## Exercise: minimum direct gaps across crystals of three elements

The table below lists the calculated minimum direct gaps of 17 crystals of three elements, obtained with LDA in GPAW 26.7.0. These values were computed on structures relaxed beforehand with r2SCAN. Unlike the other columns, the mean atomic mass comes from the chemical formula, not from the calculations.

| crystal | minimum direct gap (eV) | mean atomic mass (u) |
|---|---|---|
| Ge3Te2Se (C2/m) | 0.27 | 92.01 |
| Zn2CdTe3 (P3m1) | 0.58 | 104.33 |
| MgIn2Se4 (I-42m) | 0.88 | 81.40 |
| Zn5Cd3S8 (P3m1) | 1.01 | 57.54 |
| Rb2SnBr6 (Fm-3m) | 1.07 | 85.45 |
| MgCd5S6 (Cm) | 1.14 | 64.89 |
| Cs2TeI6 (Fm-3m) | 1.54 | 128.31 |
| Ca4Te3S (Pm-3m) | 1.59 | 71.90 |
| MgBe2As2 (P-3m1) | 2.32 | 38.43 |
| HfSnO4 (R-3m) | 2.69 | 60.20 |
| Sn2SO5 (C2/m) | 2.71 | 43.68 |
| K3SbCl6 (Fm-3m) | 3.20 | 45.18 |
| LiNbO3 (R3c) | 3.58 | 29.57 |
| TaAlO4 (C2/m) | 4.34 | 45.32 |
| Si2GeO6 (C2) | 4.88 | 24.98 |
| CsMgCl3 (P6_3/mmc) | 4.90 | 52.71 |
| Lu2Si2O7 (Fd-3m) | 5.17 | 47.10 |

Next, set minimum direct gap against mean atomic mass. On the whole, the crystals with a larger minimum direct gap are those with a lower mean atomic mass. CsMgCl3 runs against this trend. Its minimum direct gap is larger than that of MgBe2As2 (4.90 eV against 2.32 eV), yet its mean atomic mass is higher (52.71 u against 38.43 u). Another exception appears with Cs2TeI6 and MgIn2Se4: Cs2TeI6 has the larger minimum direct gap (1.54 eV against 0.88 eV), yet its mean atomic mass is higher than that of MgIn2Se4 (128.31 u against 81.40 u). Averaged over the 6 crystals that contain oxygen, the minimum direct gap comes to 3.90 eV, compared with 1.68 eV for the rest. The minimum direct gap ranges from 0.27 eV for Ge3Te2Se up to 5.17 eV for Lu2Si2O7.